For 17 crystals of space group Cm, the table reports the volume per atom and band gap as calculated with TPSS in VASP 6.6.1. The mean atomic mass does not come from the calculations. It follows from the formula. These calculations say nothing about whether every crystal listed here can be made, and some are known only on paper.

```json
[
  {"crystal": "AlGaIn4Sb6", "volume per atom (Å³)": 33.724, "band gap (eV)": 0.000, "mean atomic mass (u)": 107.2},
  {"crystal": "GaIn5Sb3As3", "volume per atom (Å³)": 31.381, "band gap (eV)": 0.000, "mean atomic mass (u)": 102.8},
  {"crystal": "In5As4P", "volume per atom (Å³)": 28.659, "band gap (eV)": 0.000, "mean atomic mass (u)": 90.5},
  {"crystal": "GaIn5As6", "volume per atom (Å³)": 28.189, "band gap (eV)": 0.000, "mean atomic mass (u)": 91.1},
  {"crystal": "Mg3CdSe4", "volume per atom (Å³)": 27.482, "band gap (eV)": 2.139, "mean atomic mass (u)": 62.7},
  {"crystal": "Si3Ge9Sn4", "volume per atom (Å³)": 25.728, "band gap (eV)": 0.000, "mean atomic mass (u)": 75.8},
  {"crystal": "Mg3CdS4", "volume per atom (Å³)": 23.732, "band gap (eV)": 2.801, "mean atomic mass (u)": 39.2},
  {"crystal": "GeSnS2", "volume per atom (Å³)": 22.660, "band gap (eV)": 0.210, "mean atomic mass (u)": 63.9},
  {"crystal": "Si4GeSn2C", "volume per atom (Å³)": 21.166, "band gap (eV)": 0.000, "mean atomic mass (u)": 54.3},
  {"crystal": "Ta2Nb4AsP5", "volume per atom (Å³)": 16.103, "band gap (eV)": 0.000, "mean atomic mass (u)": 80.3},
  {"crystal": "Al2AsN", "volume per atom (Å³)": 15.608, "band gap (eV)": 1.457, "mean atomic mass (u)": 35.7},
  {"crystal": "GaIn2N3", "volume per atom (Å³)": 14.419, "band gap (eV)": 0.000, "mean atomic mass (u)": 56.9},
  {"crystal": "ScIn3O6", "volume per atom (Å³)": 13.227, "band gap (eV)": 1.703, "mean atomic mass (u)": 48.5},
  {"crystal": "Zr3Hf3CN5", "volume per atom (Å³)": 12.020, "band gap (eV)": 0.000, "mean atomic mass (u)": 74.3},
  {"crystal": "ScGa3O6", "volume per atom (Å³)": 11.388, "band gap (eV)": 2.753, "mean atomic mass (u)": 35.0},
  {"crystal": "ScAl3O6", "volume per atom (Å³)": 10.428, "band gap (eV)": 4.272, "mean atomic mass (u)": 22.2},
  {"crystal": "GeC7", "volume per atom (Å³)": 7.326, "band gap (eV)": 1.336, "mean atomic mass (u)": 19.6}
]
```

Crystals with a higher mean atomic mass tend to have a larger volume per atom as well, though not in every case. Compared with Mg3CdS4, Zr3Hf3CN5 has a higher mean atomic mass (74.3 u against 39.2 u) and still a volume per atom that is smaller (12.020 Å³ against 23.732 Å³).